Using VASP with PBE, density and volume per atom were computed for 8 crystals that contain aluminium, and these values make up the table below.

| crystal | structure | density (g/cm³) | volume per atom (Å³) |
|---|---|---|---|
| TaAl2N3 | P6/mmm | 7.7 | 9.90 |
| Al3CoNi2 | P-3m1 | 5.9 | 11.98 |
| Al2BAs2 | P4/mmm | 3.9 | 18.08 |
| Al5Cu | P4/mmm | 3.5 | 15.53 |
| AlP5 | F-43m | 3.3 | 15.18 |
| Al3Cl | P-3m1 | 2.5 | 19.46 |
| Al3N | ReO3 type | 2.5 | 16.07 |
| Al5Rh | P6/mmm | 2.3 | 28.79 |

Of all entries, Al5Rh shows the largest volume per atom (28.79 Å³), while TaAl2N3 shows the smallest (9.90 Å³). As a rule, though not without exceptions, a larger volume per atom goes with a lower density in this table. Against the tendency, Al2BAs2 combines a larger volume per atom than AlP5 (18.08 Å³ against 15.18 Å³) with a density that is higher (3.9 g/cm³ against 3.3 g/cm³). Density is the mean atomic mass divided by the volume per atom. For Al2BAs2 the mean atomic mass is 42.92 u, against 30.31 u for AlP5, which is enough to make Al2BAs2 the denser crystal even though it has the larger volume per atom.